Calculated values of Poisson's ratio, minimum optical phonon frequency and Debye temperature are reported here for 12 crystals of the Cu3Au type. They were obtained with the chgnet package at the CHGNet 0.3.0 level.

```json
[
  {"crystal": "MgAg3", "Poisson's ratio": 0.39, "min. optical phonon at Γ (cm⁻¹)": 72.61, "elastic Debye temperature (K)": 167.74},
  {"crystal": "Cu3Pd", "Poisson's ratio": 0.40, "min. optical phonon at Γ (cm⁻¹)": 105.08, "elastic Debye temperature (K)": 254.60},
  {"crystal": "Ni3Si", "Poisson's ratio": 0.40, "min. optical phonon at Γ (cm⁻¹)": 111.70, "elastic Debye temperature (K)": 367.20},
  {"crystal": "Mg3Cd", "Poisson's ratio": 0.40, "min. optical phonon at Γ (cm⁻¹)": 49.71, "elastic Debye temperature (K)": 173.46},
  {"crystal": "GaNi3", "Poisson's ratio": 0.41, "min. optical phonon at Γ (cm⁻¹)": 125.94, "elastic Debye temperature (K)": 294.84},
  {"crystal": "Ag3Hg", "Poisson's ratio": 0.43, "min. optical phonon at Γ (cm⁻¹)": 37.48, "elastic Debye temperature (K)": 118.14},
  {"crystal": "AlPt3", "Poisson's ratio": 0.43, "min. optical phonon at Γ (cm⁻¹)": 41.80, "elastic Debye temperature (K)": 179.22},
  {"crystal": "InPt3", "Poisson's ratio": 0.45, "min. optical phonon at Γ (cm⁻¹)": 70.63, "elastic Debye temperature (K)": 140.65},
  {"crystal": "YIn3", "Poisson's ratio": 0.45, "min. optical phonon at Γ (cm⁻¹)": 19.53, "elastic Debye temperature (K)": 97.80},
  {"crystal": "LuIn3", "Poisson's ratio": 0.45, "min. optical phonon at Γ (cm⁻¹)": 33.32, "elastic Debye temperature (K)": 92.54},
  {"crystal": "NbRu3", "Poisson's ratio": 0.46, "min. optical phonon at Γ (cm⁻¹)": 43.81, "elastic Debye temperature (K)": 173.20},
  {"crystal": "GaPt3", "Poisson's ratio": 0.47, "min. optical phonon at Γ (cm⁻¹)": 19.05, "elastic Debye temperature (K)": 123.11}
]
```

The values of minimum optical phonon frequency span the interval between 19.05 cm⁻¹, for GaPt3, and 125.94 cm⁻¹, for GaNi3. The Debye temperature and the minimum optical phonon frequency are positively correlated in this set, in that a higher Debye temperature usually goes together with a higher minimum optical phonon frequency. AlPt3 and MgAg3 depart from this trend: AlPt3 has the higher Debye temperature (179.22 K against 167.74 K), yet its minimum optical phonon frequency is lower (41.80 cm⁻¹ against 72.61 cm⁻¹). NbRu3 and InPt3 also run counter to the trend: although the Debye temperature of NbRu3 is higher (173.20 K compared with 140.65 K), its minimum optical phonon frequency, at 43.81 cm⁻¹, is lower than that of InPt3, at 70.63 cm⁻¹. In the series AlPt3 41.80 cm⁻¹, GaPt3 19.05 cm⁻¹, InPt3 70.63 cm⁻¹, only one element is replaced by members further down its group, but the minimum optical phonon frequency follows no uniform direction.